Computed density of states near the Fermi level and work function for films with (10-10) faces that contain nitrogen

Here are 13 films with (10-10) faces that contain nitrogen, each with its density of states near the Fermi level and work function. The numbers come from calculations with PBEsol, run in SIESTA. Before these calculations, the structures had already been relaxed with PBE.

| crystal | crystal structure | film | DOS within 0.2 eV of the Fermi level (states/eV per atom) | work function (eV) |
|---|---|---|---|---|
| NbN(10-10) | NiAs type | 5.2 Å | 0.756 | 3.0 |
| Ti4Al2CN(10-10) | P-3m1 | 7.9 Å | 0.727 | 3.4 |
| Zr2AlN(10-10) | P6_3/mmc | 14.1 Å | 0.621 | 3.3 |
| AlW2N(10-10) | P6_3/mmc | 7.4 Å | 0.612 | 3.9 |
| Zr2VN3(10-10) | – | 8 Å, V at the surface | 0.612 | 3.2 |
| MoN(10-10) | P6_3/mmc | 12.4 Å | 0.532 | 4.7 |
| Zr2NbN3(10-10) | P-3m1 | 11.1 Å | 0.456 | 3.3 |
| Ti3CN2(10-10) | P-3m1 | 7.9 Å | 0.410 | 3.6 |
| ZrN(10-10) | NiAs type | 5.5 Å | 0.375 | 2.8 |
| Zr2TiN3(10-10) | – | 8 Å, Ti at the surface | 0.366 | 2.6 |
| TaNbN2(10-10) | P-3m1 | 10.1 Å | 0.357 | 3.3 |
| Zr2TaN3(10-10) | – | 8 Å, Ta at the surface | 0.329 | 3.5 |
| ZrHf2CN2(10-10) | P-3m1 | 8.4 Å | 0.327 | 3.5 |

The density of states near the Fermi level is highest for NbN(10-10) (0.756 states/eV per atom) and lowest for ZrHf2CN2(10-10) (0.327 states/eV per atom). In this table, the work function and the density of states near the Fermi level show no clear relation.